The table lists the mean nearest-neighbour distance and surface energy of 7 films that contain selenium, all calculated with PET-OMAD-S in UPET.

| crystal | crystal structure | film | mean nearest-neighbour distance (Å) | surface energy (J/m²) |
|---|---|---|---|---|
| SnPbSeS(11-20) | R3m | 12.8 Å | 2.715 | 0.331 |
| Cd2HgSe2S(100) | Imm2 | 6.4 Å | 2.542 | 0.334 |
| Ga2Se3(010) | Cc | 5.8 Å | 2.349 | 0.353 |
| LiInSe2(010) | Pna2_1 | 4.2 Å | 2.485 | 0.373 |
| Zn3Se2S(11-20) | P3m1 | 8.0 Å | 2.332 | 0.403 |
| Cd5SeS4(11-20) | R3m | 6.2 Å | 2.482 | 0.428 |
| MgZn3SeS3(11-20) | R3m | 7.9 Å | 2.303 | 0.447 |

Crystals with a larger mean nearest-neighbour distance mostly had a lower surface energy. One counterexample was LiInSe2(010), whose mean nearest-neighbour distance of 2.485 Å was larger than that of Ga2Se3(010), at 2.349 Å. Its surface energy, 0.373 J/m², was nevertheless higher than the 0.353 J/m² found for Ga2Se3(010). The calculated mean nearest-neighbour distance was largest for SnPbSeS(11-20) (2.715 Å) and smallest for MgZn3SeS3(11-20) (2.303 Å).